Values of effective electron mass and effective hole mass in a set of crystals of three elements

For 16 crystals of three elements, the effective electron mass and effective hole mass were calculated with MS2 using VASP, and the results are collected below. The structures had been relaxed with PBEsol before these calculations. The mean atomic mass is taken from the formulas. It is not an output of the calculations.

```
crystal,structure,electron mass (mₑ),hole mass (mₑ),mean atomic mass (u)
Pb2SeS,Fd-3m,0.13,0.112,131.4
YTlBr4,Cmmm,0.86,0.634,102.2
TaNb3N4,Pmm2,0.47,0.204,64.5
Hf2SiN4,Cc,1.28,2.103,63.0
TlTcO4,I4_1/a,1.18,1.084,60.9
YInN2,I4_1/amd,0.18,0.624,57.9
HfSiC2,P6_3mc,0.52,1.098,57.6
SrSnF4,R-3m,0.62,2.977,47.1
YAlN2,I4_1/amd,0.34,0.445,36.0
CdCO3,R-3c,0.56,1.669,34.5
B5As2P3,R3m,0.31,0.291,29.7
ZnCO3,R-3c,0.67,1.694,25.1
ScAlO3,R3c,3.51,1.084,24.0
Si3CO8,C2,0.51,2.215,18.7
MgCO3,R-3c,1.20,3.155,16.9
B2PN,P-4m2,0.30,0.306,16.7
```

Of all entries, ScAlO3 has the largest effective electron mass, at 3.51 mₑ, and Pb2SeS the smallest effective electron mass, at 0.13 mₑ. Crystals with a larger effective hole mass tend to have a larger effective electron mass as well. Exceptions exist. One is SrSnF4, whose effective hole mass of 2.977 mₑ is larger than the 1.084 mₑ of ScAlO3, while its effective electron mass of 0.62 mₑ is smaller than the 3.51 mₑ of ScAlO3. The same kind of exception is seen for Si3CO8 relative to TlTcO4. The effective hole mass of Si3CO8 is larger at 2.215 mₑ versus 1.084 mₑ, yet its effective electron mass of 0.51 mₑ is smaller than the 1.18 mₑ found for TlTcO4. HfSiC2 and ScAlO3 have nearly the same effective hole mass, 1.098 mₑ and 1.084 mₑ, but their effective electron mass differs clearly, 0.52 mₑ against 3.51 mₑ. The 6 crystals that contain oxygen have a mean effective electron mass of 1.27 mₑ, the others one of 0.50 mₑ.